**Crystals of space group P-1 that contain oxygen: effective hole mass, lattice parameter b and lattice parameter c**

For 6 crystals of space group P-1 that contain oxygen we have calculated the effective hole mass, lattice parameter b and lattice parameter c with LDA, using SIESTA, and the results are collected in the following table.

```
crystal      hole mass (mₑ)   b (Å)  c (Å)
HfSi2GeO8               1.6  5.1792   5.18
Hf2SiGeO8               2.0  5.3384   5.36
HfSiGePbO8              1.7  5.4738   5.48
Zr2HfTiO8               2.2  5.6658   5.67
Zn3CdSe4O12             2.0  5.8568   7.50
Sn5PbO8                 1.0  5.8860   8.00
```

The lattice parameter c spans a range from 5.18 Å for HfSi2GeO8 up to 8.00 Å for Sn5PbO8. Sorted by lattice parameter b, the crystals stand in exactly the same order as when sorted by lattice parameter c, without a single exception. Averaged over the 3 crystals that contain germanium, the lattice parameter c comes to 5.34 Å, compared with 7.06 Å for the rest.